Calculated transverse speed of sound, Poisson's ratio, longitudinal speed of sound and volume per atom of crystals of four elements

For 9 crystals of four elements, the transverse speed of sound, Poisson's ratio, longitudinal speed of sound and volume per atom were calculated with PET-OMAD-S+D3(BJ) in UPET 0.3.1. The values are given below.

| crystal | structure | transverse speed of sound (km/s) | Poisson's ratio | longitudinal speed of sound (km/s) | volume per atom (Å³) |
|---|---|---|---|---|---|
| Sc2Al3InN6 | P-3m1 | 5.435 | 0.22 | 9.1 | 9.72 |
| AlB5P3N3 | Cm | 5.040 | 0.26 | 8.8 | 11.67 |
| YSc4InN6 | Cm | 4.954 | 0.21 | 8.2 | 11.63 |
| Al5GaSb2P4 | Cm | 3.093 | 0.30 | 5.8 | 22.26 |
| NaTaSeS | P-6m2 | 2.674 | 0.24 | 4.6 | 17.73 |
| AlGaIn3As5 | Cm | 2.271 | 0.31 | 4.3 | 25.13 |
| Ga4InSb3As2 | I-4m2 | 2.099 | 0.30 | 4.0 | 26.29 |
| ZrHf3Pb4S12 | Pm | 1.958 | 0.21 | 3.2 | 21.33 |
| Zn2Cd2Te3Se | C2 | 1.727 | 0.35 | 3.6 | 28.33 |

A tendency is seen for the volume per atom to be smaller in crystals whose transverse speed of sound is higher. Against the tendency, the volume per atom of AlGaIn3As5 is larger than that of ZrHf3Pb4S12 (25.13 Å³ against 21.33 Å³), although AlGaIn3As5 has the higher transverse speed of sound (2.271 km/s against 1.958 km/s). Mean volume per atom: 11.01 Å³ for the 3 crystals that contain nitrogen, 23.51 Å³ for all others. Of all entries, the volume per atom is largest for Zn2Cd2Te3Se, at 28.33 Å³, and smallest for Sc2Al3InN6, at 9.72 Å³.